For 6 crystals of two elements, the density of states near the Fermi level and Fermi velocity were calculated with PBE using ABINIT, and the results are collected below. All calculations used structures relaxed beforehand with PBE+D3(BJ). Mean atomic masses follow directly from the formulas and are not calculation results.

| crystal | structure | mean atomic mass (u) | DOS within 0.2 eV of the Fermi level (states/eV per atom) | mean Fermi velocity (×10⁵ m/s) |
|---|---|---|---|---|
| BiTe | zinc blende | 168.29 | 0.8 | 6.1 |
| IrTe2 | CdI2 type | 149.14 | 0.6 | 5.9 |
| HfTe2 | CdI2 type | 144.56 | 0.3 | 5.1 |
| TiS2 | CdI2 type | 37.33 | 0.2 | 3.3 |
| VTe2 | CdI2 type | 102.05 | 0.7 | 3.2 |
| NbS2 | R3m | 52.34 | 0.9 | 2.5 |

BiTe has the highest Fermi velocity (6.1 ×10⁵ m/s) and NbS2 the lowest Fermi velocity (2.5 ×10⁵ m/s). In most cases, the higher the Fermi velocity, the higher the mean atomic mass. TiS2 runs against this trend: its Fermi velocity is higher than that of VTe2 (3.3 ×10⁵ m/s against 3.2 ×10⁵ m/s), yet its mean atomic mass is lower (37.33 u against 102.05 u).